Each row of the table corresponds to one of 16 films with (001) faces and gives its minimum direct gap, ionisation energy and electron affinity. The values were calculated with PBE using Quantum ESPRESSO.

```json
[
  {"crystal": "GeO2(001)", "crystal structure": "Pbcn", "film": "7.3 Å", "minimum direct gap (eV)": 2.063, "ionisation energy (eV)": 7.3, "electron affinity (eV)": 5.3},
  {"crystal": "Nb3N5(001)", "crystal structure": "Cmcm", "film": "5.2 Å", "minimum direct gap (eV)": 0.502, "ionisation energy (eV)": 5.4, "electron affinity (eV)": 4.9},
  {"crystal": "Sc2AlN3(001)", "crystal structure": "Immm", "film": "9.2 Å", "minimum direct gap (eV)": 0.956, "ionisation energy (eV)": 3.3, "electron affinity (eV)": 2.4},
  {"crystal": "SrCuO2(001)", "crystal structure": "Cmcm", "film": "4.0 Å", "minimum direct gap (eV)": 0.551, "ionisation energy (eV)": 4.2, "electron affinity (eV)": 3.8},
  {"crystal": "TiO2(001)", "crystal structure": "C2/m", "film": "19.0 Å", "minimum direct gap (eV)": 2.772, "ionisation energy (eV)": 6.9, "electron affinity (eV)": 4.4},
  {"crystal": "ZnAs(001)", "crystal structure": "Pbca", "film": "3.8 Å", "minimum direct gap (eV)": 1.405, "ionisation energy (eV)": 4.7, "electron affinity (eV)": 3.6},
  {"crystal": "Ge(001)", "crystal structure": "P4_32_12", "film": "5.3 Å, H-capped", "minimum direct gap (eV)": 1.921, "ionisation energy (eV)": 5.2, "electron affinity (eV)": 3.5},
  {"crystal": "CaSnO3(001)", "crystal structure": "Pnma", "film": "8.4 Å", "minimum direct gap (eV)": 1.339, "ionisation energy (eV)": 6.1, "electron affinity (eV)": 4.7},
  {"crystal": "AlGaO3(001)", "crystal structure": "C2/m", "film": "16.8 Å", "minimum direct gap (eV)": 1.637, "ionisation energy (eV)": 7.0, "electron affinity (eV)": 5.5},
  {"crystal": "Zn2As3I(001)", "crystal structure": "C2/c", "film": "3.9 Å", "minimum direct gap (eV)": 1.395, "ionisation energy (eV)": 4.9, "electron affinity (eV)": 3.8},
  {"crystal": "ZrO2(001)", "crystal structure": "–", "film": "14 Å, O at the surface", "minimum direct gap (eV)": 3.237, "ionisation energy (eV)": 5.9, "electron affinity (eV)": 2.8},
  {"crystal": "LiAlO2(001)", "crystal structure": "P4_12_12", "film": "4.7 Å", "minimum direct gap (eV)": 3.496, "ionisation energy (eV)": 6.1, "electron affinity (eV)": 2.6},
  {"crystal": "Zr5S2O8(001)", "crystal structure": "–", "film": "14 Å, S at the surface", "minimum direct gap (eV)": 2.214, "ionisation energy (eV)": 6.8, "electron affinity (eV)": 4.6},
  {"crystal": "ScN(001)", "crystal structure": "rock salt", "film": "6.8 Å", "minimum direct gap (eV)": 0.193, "ionisation energy (eV)": 3.5, "electron affinity (eV)": 3.3},
  {"crystal": "YN(001)", "crystal structure": "rock salt", "film": "4.9 Å", "minimum direct gap (eV)": 0.653, "ionisation energy (eV)": 2.9, "electron affinity (eV)": 2.3},
  {"crystal": "Si(001)", "crystal structure": "diamond", "film": "12.3 Å, H-capped", "minimum direct gap (eV)": 1.119, "ionisation energy (eV)": 5.0, "electron affinity (eV)": 3.9}
]
```

Among the crystals listed, the largest electron affinity belongs to AlGaO3(001) (5.5 eV) and the smallest electron affinity to YN(001) (2.3 eV). A larger electron affinity mostly goes together with a higher ionisation energy in this set, with some exceptions. One departure from this trend is SrCuO2(001): its electron affinity of 3.8 eV is larger than that of LiAlO2(001) (2.6 eV), yet its ionisation energy, 4.2 eV, is lower than the 6.1 eV of LiAlO2(001). A further exception is Zn2As3I(001), which has a larger electron affinity than ZrO2(001) (3.8 eV against 2.8 eV), yet its ionisation energy, at 4.9 eV, is lower than that of ZrO2(001), which is 5.9 eV.